## Crystals of space group P3_221 that contain arsenic and their calculated formation energy and lattice parameter a

I used VASP with PBE to calculate the formation energy and lattice parameter a of 6 crystals of space group P3_221 that contain arsenic, and the table lists the results. The mean atomic mass is fixed by the formula of each crystal and is therefore not a calculated result.

```
crystal	mean atomic mass (u)	formation energy (eV/atom)	a (Å)
AlAsO4	28	-1.98	5.14
DyCo2As2	86	-0.60	6.60
TmNi2As2	87	-0.58	6.62
SrCoIrAs2	98	-0.60	6.81
LaFe2As2	80	-0.58	6.83
LaNiIrAs2	108	-0.74	6.88
```

Of the crystals in the table, LaNiIrAs2 has the largest lattice parameter a (6.88 Å) and AlAsO4 the smallest (5.14 Å). A larger lattice parameter a usually goes together with a higher mean atomic mass in this table. Compared with TmNi2As2, LaFe2As2 has a larger lattice parameter a, 6.83 Å against 6.62 Å. Its mean atomic mass, however, is lower: 80 u for LaFe2As2 and 87 u for TmNi2As2.